### Maximum gap near the Fermi level and distance to the site's neighbours of aluminium-doped crystals

Below are the maximum gap near the Fermi level and distance to the site's neighbours of 9 aluminium-doped crystals, all calculated in VASP 6.6.1 at the PBE level.

| crystal | crystal structure | defect | max. gap near the Fermi level (eV) | mean distance to neighbours (Å) |
|---|---|---|---|---|
| GaInAsP | Pmm2 | Al-doped, −1% biaxial strain in the (100) plane, cell of 32 atoms | 0.3 | 2.4449 |
| Zn2SeS | P-4m2 | Al-doped, cell of 32 atoms | 1.4 | 2.3192 |
| Sc3InN4 | I4/mmm | Al-doped, cell of 32 atoms | 0.6 | 2.1748 |
| SiGe2Sn3N8 | Imm2 | Al-doped, cell of 28 atoms | 1.0 | 2.0762 |
| Mg4ZnO5 | R-3m | Al-doped, cell of 40 atoms | 3.2 | 2.0112 |
| ZnSnO3 | R-3 | Al-doped, cell of 40 atoms | 1.4 | 1.9578 |
| Mg2ZnO3 | P-6m2 | Al-doped, cell of 36 atoms | 1.9 | 1.9038 |
| Mg2TiO4 | Imma | Al-doped, cell of 28 atoms | 2.7 | 1.8290 |
| Li6ZnO4 | P4_2/nmc | Al-doped, cell of 44 atoms | 3.5 | 1.8227 |

- The distance to the site's neighbours mostly falls as the maximum gap near the Fermi level rises: a larger maximum gap near the Fermi level tends to come with a smaller distance to the site's neighbours.
- The trend fails for Al-doped Mg4ZnO5 against Al-doped Mg2ZnO3. With the larger maximum gap near the Fermi level (3.2 eV against 1.9 eV), Al-doped Mg4ZnO5 has the larger distance to the site's neighbours (2.0112 Å against 1.9038 Å).
- Al-doped GaInAsP has the largest distance to the site's neighbours in the table, 2.4449 Å, and Al-doped Li6ZnO4 the smallest, 1.8227 Å.
- Averaged over the 5 crystals that contain oxygen, the distance to the site's neighbours is 1.9049 Å, against 2.2538 Å for the remainder.